The 10 films with (110) faces in the table below are compared by their surface energy, mean nearest-neighbour distance and maximum atomic spin moment, which were computed with VASP 6.6.1 at the PBEsol level.

<table>
<tr><th>crystal</th><th>crystal structure</th><th>film</th><th>surface energy (J/m²)</th><th>mean nearest-neighbour distance (Å)</th><th>max. spin moment of an atom (μB)</th></tr>
<tr><td>EuS(110)</td><td>rock salt</td><td>12.1 Å</td><td>1.066</td><td>2.8056</td><td>6.6</td></tr>
<tr><td>MnPtSb(110)</td><td>half-Heusler</td><td>10.9 Å</td><td>1.237</td><td>2.6057</td><td>3.9</td></tr>
<tr><td>CeAlSi(110)</td><td>I4_1md</td><td>4.4 Å</td><td>1.323</td><td>2.6120</td><td>0.8</td></tr>
<tr><td>MnAu4(110)</td><td>I4/m</td><td>13.6 Å</td><td>1.423</td><td>2.7654</td><td>4.0</td></tr>
<tr><td>Al2CoAg(110)</td><td>P4/mmm</td><td>8.1 Å</td><td>1.611</td><td>2.4900</td><td>0.1</td></tr>
<tr><td>HfCoSi(110)</td><td>half-Heusler</td><td>4.0 Å</td><td>2.015</td><td>2.2783</td><td>0.0</td></tr>
<tr><td>CoMoSi(110)</td><td>half-Heusler</td><td>9.7 Å</td><td>2.112</td><td>2.3104</td><td>0.0</td></tr>
<tr><td>CoNi2Cu(110)</td><td>Pmm2</td><td>6.0 Å</td><td>2.140</td><td>2.4138</td><td>1.8</td></tr>
<tr><td>Ni2Cu3(110)</td><td>I4/mmm</td><td>3.5 Å</td><td>2.151</td><td>2.3895</td><td>0.5</td></tr>
<tr><td>FeCoNi2(110)</td><td>P4mm</td><td>6.9 Å</td><td>2.720</td><td>2.3929</td><td>2.9</td></tr>
</table>

In most cases, the crystals with a larger mean nearest-neighbour distance are also the ones whose maximum atomic spin moment is larger, so the two properties tend to rise together. Not all crystals fit this pattern, as the case of CeAlSi(110) and FeCoNi2(110) shows: the mean nearest-neighbour distance of CeAlSi(110) is larger (2.6120 Å against 2.3929 Å), while its maximum atomic spin moment is smaller (0.8 μB against 2.9 μB).